Here I collect 14 crystals that contain vanadium together with their longitudinal speed of sound, elastic constant C33 and density. All values come from my own MACE-MPA-0 calculations in MACE. Calculations of this kind leave open whether each of these crystals can be made. A few exist only on paper.

| crystal | longitudinal speed of sound (km/s) | C33 (GPa) | density (g/cm³) |
|---|---|---|---|
| VWN2 (P-3m1) | 7.21 | 719 | 11.45 |
| Ta2Nb2VC5 (R3m) | 7.67 | 527 | 10.03 |
| TaVGe2 (R-3m) | 4.70 | 152 | 9.41 |
| TaVC (P3m1) | 5.99 | 455 | 10.72 |
| HfTiVN3 (I4mm) | 6.96 | 389 | 8.63 |
| V2SiS2N2 (P-6m2) | 7.39 | 307 | 4.50 |
| ZrVN2 (P4/mmm) | 7.45 | 421 | 6.57 |
| Ta2VMoC2 (P3m1) | 6.18 | 477 | 11.50 |
| Zr2V3Ni (R-3m) | 5.04 | 197 | 6.79 |
| K2TaVO6 (P4/mmm) | 7.73 | 370 | 5.46 |
| VCuS2 (P-3m1) | 4.66 | 152 | 5.12 |
| Nb4VN5 (I4/mmm) | 7.09 | 424 | 7.71 |
| NbVN (P3m1) | 6.40 | 390 | 7.25 |
| TaVC2 (P-3m1) | 7.36 | 612 | 10.06 |

If we sort the table by density, V2SiS2N2 comes at one end with 4.50 g/cm³ and Ta2VMoC2 at the other with 11.50 g/cm³. On the whole, crystals with a higher density also have a higher elastic constant C33, though the rule is not strict.

Compare TaVGe2 and ZrVN2. The density is 9.41 g/cm³ for TaVGe2 and 6.57 g/cm³ for ZrVN2, the elastic constant C33 152 GPa and 421 GPa. Here the crystal with the higher density has the lower elastic constant C33, contrary to the trend. For VWN2 and Ta2VMoC2 the density is nearly the same, 11.45 g/cm³ and 11.50 g/cm³, whereas the elastic constant C33 is clearly different, 719 GPa and 477 GPa.